## Calculated Young's modulus and bulk modulus of crystals that contain oxygen

The table below gives the Young's modulus and bulk modulus of 10 crystals that contain oxygen. All values were obtained from PBE calculations carried out in the unnamed plane-wave code.

```json
[
  {"crystal": "RbPH2O4 (Fdd2)", "Young's modulus (GPa)": 31, "bulk modulus (GPa)": 21},
  {"crystal": "SiGeO4 (I-4)", "Young's modulus (GPa)": 57, "bulk modulus (GPa)": 28},
  {"crystal": "NaSbO3 (R-3)", "Young's modulus (GPa)": 89, "bulk modulus (GPa)": 71},
  {"crystal": "Sc4Se3O3 (R32)", "Young's modulus (GPa)": 105, "bulk modulus (GPa)": 103},
  {"crystal": "LaZr2CuO6 (P4/mmm)", "Young's modulus (GPa)": 127, "bulk modulus (GPa)": 160},
  {"crystal": "ZrSO (P2_13)", "Young's modulus (GPa)": 139, "bulk modulus (GPa)": 131},
  {"crystal": "Sr4NbAlO8 (C2/m)", "Young's modulus (GPa)": 179, "bulk modulus (GPa)": 121},
  {"crystal": "BaSrHf2O6 (Fm-3m)", "Young's modulus (GPa)": 243, "bulk modulus (GPa)": 157},
  {"crystal": "W3MoO12 (Im-3m)", "Young's modulus (GPa)": 313, "bulk modulus (GPa)": 227},
  {"crystal": "WO3 (ReO3 type)", "Young's modulus (GPa)": 323, "bulk modulus (GPa)": 233}
]
```

Of the crystals considered, WO3 has the highest bulk modulus, at 233 GPa, whereas RbPH2O4, at 21 GPa, has the lowest. Broadly speaking, the bulk modulus follows the Young's modulus: where one is higher, the other is usually higher. This tendency is not without exceptions. Sr4NbAlO8 has a higher Young's modulus than LaZr2CuO6 (179 GPa against 127 GPa), yet its bulk modulus is lower (121 GPa against 160 GPa).